Density and volume per atom of crystals that contain lead

The workflow computed density and volume per atom for 8 crystals that contain lead. It used MACE-MPA-0 as the method and MACE 0.3.16 as the program. The results are collected in the following table. The chemical formula alone gives the mean atomic mass. It is listed for reference, not as a calculated result.

| crystal | density (g/cm³) | mean atomic mass (u) | volume per atom (Å³) |
|---|---|---|---|
| CsPbIBr2 (P4/mmm) | 4.48 | 125 | 46.4 |
| La5Pb3 (P6_3/mcm) | 7.83 | 165 | 34.9 |
| SnPb2Te2Se (P-3m1) | 7.33 | 145 | 32.8 |
| GePbS2O2 (Cmmm) | 5.94 | 63 | 17.5 |
| Hf3SnPb2O9 (P-3m1) | 9.32 | 81 | 14.4 |
| HfSnPb2O6 (I4/m) | 9.54 | 81 | 14.1 |
| Ca4SnPbO8 (P2/m) | 5.23 | 44 | 13.9 |
| Lu2Pb2O7 (Fd-3m) | 9.83 | 80 | 13.5 |

The largest volume per atom in the table is that of CsPbIBr2, 46.4 Å³. The smallest is that of Lu2Pb2O7, 13.5 Å³. Crystals with a larger volume per atom mostly have a higher mean atomic mass as well. GePbS2O2 and HfSnPb2O6 are an example of an exception. Although the volume per atom of GePbS2O2 is larger, at 17.5 Å³ against 14.1 Å³, its mean atomic mass is lower, at 63 u against 81 u. The mean volume per atom is 14.7 Å³ for the 5 crystals that contain oxygen and 38.0 Å³ for all others.